# A table of transverse speed of sound, density and maximum zone-centre phonon frequency without LO shift for crystals of space group Imm2

We calculated the transverse speed of sound, density and maximum zone-centre phonon frequency without LO shift of 11 crystals of space group Imm2 using SevenNet-l3i5 as implemented in SevenNet. The table below collects the values.

```
crystal,transverse speed of sound (km/s),density (g/cm³),"max. phonon at Γ, no LO shift (cm⁻¹)"
AlGa2In2Sb5,1.743,5.15,268
CoNiIrSi6,1.906,6.37,357
Al2In3Sb3As2,1.908,4.86,302
Ge9Pb,1.938,5.62,225
Mg3Se2S,2.464,2.84,319
Al5Sb2As2P,2.713,3.63,387
ZrHfNb2VN5,2.909,8.71,577
AlGa2P2N,3.138,3.98,461
Al2Ga3AsP4,3.284,3.61,399
ZrHf3TiN5,3.361,10.79,532
Zr3HfNbN5,3.602,8.59,511
```

Among these crystals, ZrHfNb2VN5 had the highest maximum zone-centre phonon frequency without LO shift, at 577 cm⁻¹, and Ge9Pb the lowest, at 225 cm⁻¹. Broadly, the crystals with the higher transverse speeds of sound were also those with the higher maximum zone-centre phonon frequencies without LO shift. One exception was Ge9Pb compared with CoNiIrSi6. Its transverse speed of sound was higher, at 1.938 km/s versus 1.906 km/s, but its maximum zone-centre phonon frequency without LO shift, at 225 cm⁻¹, was lower than the 357 cm⁻¹ of CoNiIrSi6. The 3 crystals that contain zirconium had a mean maximum zone-centre phonon frequency without LO shift of 540 cm⁻¹, the rest one of 340 cm⁻¹.